We consider 12 sheets that contain selenium. Their band gap and ionisation energy, given in the table, are results of rSCAN calculations carried out in GPAW. The structures on which these results rest had been relaxed with PBE+D3(BJ) beforehand.

<table>
<tr><th>crystal</th><th>form</th><th>band gap (eV)</th><th>ionisation energy (eV)</th></tr>
<tr><td>HfSe2</td><td>turned 180°, Se over a hollow</td><td>0.803</td><td>6.411</td></tr>
<tr><td>Bi2Se3</td><td>single layer</td><td>1.235</td><td>6.220</td></tr>
<tr><td>ZrHf3Se4S4</td><td>single layer</td><td>0.912</td><td>6.134</td></tr>
<tr><td>InSe</td><td>2 layers</td><td>1.392</td><td>5.961</td></tr>
<tr><td>ZrHfSe4</td><td>2 layers</td><td>0.614</td><td>5.842</td></tr>
<tr><td>ZrTeSe</td><td>2 layers</td><td>0.504</td><td>5.830</td></tr>
<tr><td>PtSnSe4</td><td>single layer</td><td>1.009</td><td>5.810</td></tr>
<tr><td>Cu2WSe2S2</td><td>2 layers</td><td>1.415</td><td>5.684</td></tr>
<tr><td>BiSbTeSe2</td><td>2 layers</td><td>0.750</td><td>5.478</td></tr>
<tr><td>MoSe2</td><td>4 layers</td><td>0.956</td><td>5.184</td></tr>
<tr><td>WSe2</td><td>2 layers</td><td>1.394</td><td>5.176</td></tr>
<tr><td>Sb2Te2Se</td><td>single layer</td><td>0.881</td><td>5.073</td></tr>
</table>

In this table, the ionisation energy and the band gap show no clear relation to each other. The ionisation energy ranges from 5.073 eV for Sb2Te2Se to 6.411 eV for HfSe2.